Crystals of space group Cm and their band gap, volume per atom and density of states near the Fermi level

The table we put together listed the band gap, volume per atom and density of states near the Fermi level of 8 crystals of space group Cm, all calculated with PBE in VASP.

```
crystal      band gap (eV)  volume per atom (Å³)  DOS within 0.2 eV of the Fermi level (states/eV per atom)
Si4GeC                0.00                17.040                                                       0.07
Ti2VMoN4              0.00                 9.575                                                       0.48
YNb                   0.00                24.541                                                       1.35
Al2CuAg               0.00                15.397                                                       0.33
Ag2As2Te3S3           0.00                30.980                                                       0.36
VCrH                  0.00                 9.024                                                       0.61
Cu4AgRh               0.00                13.403                                                       0.49
B4AsN3                0.00                 7.780                                                       0.02
```

Between density of states near the Fermi level and volume per atom we found no clear relation in this table. Looking down the volume per atom column, Ag2As2Te3S3 came out on top with 30.980 Å³, while B4AsN3 was at the other end with 7.780 Å³.

The band gaps we got from PBE were likely smaller than measured ones, as is usual for PBE.